### Exercise: maximum shift of a host atom, density of states near the Fermi level, outward shift of the neighbours and defect formation energy of point defects in crystals that contain silicon

The maximum shift of a host atom, density of states near the Fermi level, outward shift of the neighbours and defect formation energy of 10 point defects in crystals that contain silicon are given below. These values come from calculations with PBEsol in GPAW.

| crystal | crystal structure | defect | max. shift of a host atom (Å) | DOS within 0.4 eV of the Fermi level (states/eV per atom) | mean outward shift of neighbours (Å) | defect formation energy (eV) |
|---|---|---|---|---|---|---|
| NbAlSiC | R3m | Si vacancy, cell of 27 atoms | 0.1 | 0.33 | 0.0 | 1.933 |
| MoSi2C3 | P3m1 | Si vacancy (site 4 of 4), cell of 47 atoms | 0.2 | 0.32 | 0.2 | 5.763 |
| Ta2NbSi6 | C222 | Ta-on-Nb antisite, cell of 36 atoms | 0.0 | 0.31 | 0.0 | 0.265 |
| MoSiGe | Pnma | Ge-on-Mo antisite, cell of 24 atoms | 0.2 | 0.27 | 0.1 | 4.494 |
| Si2GeC | P6_3mc | Si-on-C antisite, cell of 32 atoms | 0.4 | 0.19 | 0.3 | -0.261 |
| Si2GeSn | P3m1 | Si vacancy (next to 1 Si and 3 Sn), cell of 35 atoms | 0.4 | 0.18 | -0.4 | 1.164 |
| Si4Ge2SnC3 | P3m1 | Sn-on-Si antisite (site 3 of 4), cell of 30 atoms | 0.3 | 0.17 | 0.3 | -0.010 |
| Si14GeC | P3m1 | Si vacancy (site 2 of 14), cell of 47 atoms | 0.7 | 0.14 | -0.4 | 2.786 |
| SiGe5Sn2 | R3m | Ge-on-Sn antisite (next to 1 Ge and 3 Sn), cell of 32 atoms | 0.2 | 0.13 | -0.1 | -0.260 |
| Si4Ge3Sn | P3m1 | Ge-on-Si antisite (next to 1 Ge and 3 Sn), cell of 32 atoms | 0.0 | 0.09 | 0.0 | -0.077 |

Split the table into two groups. The 7 crystals that contain germanium have a mean maximum shift of a host atom of 0.3 Å. The others have a mean of 0.1 Å. We look for a trend between the maximum shift of a host atom and the density of states near the Fermi level. This table shows none.